### Table of formation energy and lattice parameter a for crystals of space group Pm-3 that contain molybdenum

For this part of the report, 12 crystals of space group Pm-3 that contain molybdenum were calculated with PBE in VASP, and their formation energy and lattice parameter a are given in the table.

\begin{tabular}{lrr}
\hline
crystal & formation energy (eV/atom) & a (Å) \\
\hline
AlPtMo6 & -0.19 & 4.991 \\
GaMo6Sb & -0.03 & 5.043 \\
AuIrMo6 & 0.03 & 5.023 \\
AlInMo6 & -0.02 & 5.047 \\
GaMo6As & -0.11 & 4.960 \\
PtIrMo6 & -0.10 & 5.001 \\
AlMo6Si & -0.28 & 4.939 \\
Mo6SnPb & 0.26 & 5.150 \\
GaMo6P & -0.18 & 4.917 \\
Mo6SnAs & 0.04 & 5.042 \\
GaMo6Bi & 0.19 & 5.090 \\
InMo6As & 0.08 & 5.039 \\
\hline
\end{tabular}

The formation energy ranged from -0.28 eV/atom for AlMo6Si to 0.26 eV/atom for Mo6SnPb. Crystals with a higher formation energy tended to have a larger lattice parameter a as well. InMo6As and AlInMo6 went against this. With 0.08 eV/atom, InMo6As had a higher formation energy than AlInMo6, which had -0.02 eV/atom. Even so, the lattice parameter a of InMo6As, 5.039 Å, was smaller than that of AlInMo6, 5.047 Å. A second departure from the tendency appeared for AuIrMo6 against GaMo6Sb. The higher formation energy belonged to AuIrMo6 (0.03 eV/atom, compared with -0.03 eV/atom for GaMo6Sb), but the lattice parameter a we calculated for AuIrMo6 (5.023 Å) is smaller than that for GaMo6Sb (5.043 Å). The series GaMo6P -0.18 eV/atom, GaMo6As -0.11 eV/atom, GaMo6Sb -0.03 eV/atom, GaMo6Bi 0.19 eV/atom replaced one element by the member below it in the same group, and each replacement raised the formation energy.